Calculations with GFN1-xTB in tblite 0.8.0 were carried out for 6 crystals of space group Pmm2 that contain lead. The table gives the resulting maximum zone-centre phonon frequency without LO shift, density and lattice parameter a.

```
crystal     max. phonon at Γ, no LO shift (cm⁻¹)  density (g/cm³)  a (Å)
Si5Ge2PbC4                                 627.0            4.891  3.500
Ge7Pb                                      223.8            5.684  4.186
Si3Ge2PbC2                                 831.9            5.094  3.180
Si3Sn4Pb                                   401.2            5.369  4.315
Si3Ge3PbC                                  731.4            5.060  3.966
Si3PbC4                                    808.4            5.662  3.252
```

Of the crystals in the table, Si3Sn4Pb has the largest lattice parameter a (4.315 Å) and Si3Ge2PbC2 the smallest (3.180 Å). The maximum zone-centre phonon frequency without LO shift and the lattice parameter a tend to move in opposite directions: where the maximum zone-centre phonon frequency without LO shift is higher, the lattice parameter a is mostly smaller. Comparing Si3Sn4Pb with Ge7Pb gives a counterexample. The maximum zone-centre phonon frequency without LO shift is higher for Si3Sn4Pb (401.2 cm⁻¹ against 223.8 cm⁻¹), while the lattice parameter a is larger (4.315 Å against 4.186 Å).